### Computed surface energy, density of states near the Fermi level and mean nearest-neighbour distance of films that contain boron

Below are the surface energy, density of states near the Fermi level and mean nearest-neighbour distance of 16 films that contain boron. These were computed, not measured. We used PBE as run in Quantum ESPRESSO 7.5.

| crystal | crystal structure | film | surface energy (J/m²) | DOS within 0.2 eV of the Fermi level (states/eV per atom) | mean nearest-neighbour distance (Å) |
|---|---|---|---|---|---|
| In2B(001) | Pnnm | 9.5 Å | 0.703 | 0.43 | 2.323 |
| ReWB(110) | Fmmm | 4.0 Å | 3.125 | 0.56 | 2.268 |
| Nb3B2(100) | P4/mbm | 12.4 Å | 3.145 | 0.52 | 2.179 |
| Mo3B2(100) | P4/mbm | 12.0 Å | 3.060 | 0.56 | 2.137 |
| NbB(001) | Cmcm | 9.5 Å | 3.216 | 0.31 | 2.072 |
| FeCoB(010) | Ima2 | 10.1 Å | 3.107 | 0.83 | 2.045 |
| TiNbB2(100) | Pmn2_1 | 4.6 Å | 3.258 | 0.76 | 2.041 |
| TiBeB(11-20) | P-6m2 | 6.6 Å | 3.295 | 0.78 | 2.002 |
| VB(001) | Cmcm | 8.9 Å | 3.900 | 0.46 | 1.973 |
| MnCoB2(100) | Pmn2_1 | 9.1 Å | 2.956 | 0.52 | 1.940 |
| V2B3(001) | Cmcm | 10.4 Å | 3.649 | 0.47 | 1.929 |
| VB2(11-20) | P6/mmm | 6.0 Å | 3.180 | 0.34 | 1.894 |
| FeCoB2(010) | Pmc2_1 | 3.9 Å | 2.768 | 0.96 | 1.865 |
| YNi2B2C(100) | I4/mmm | 3.5 Å | 2.066 | 0.55 | 1.808 |
| YB12(001) | Fm-3m | 11.2 Å | 3.650 | 0.17 | 1.766 |
| B4AsPN2(11-20) | R3m | 4.5 Å | 0.384 | 0.15 | 1.624 |

Density of states near the Fermi level and surface energy showed no clear relation in this table.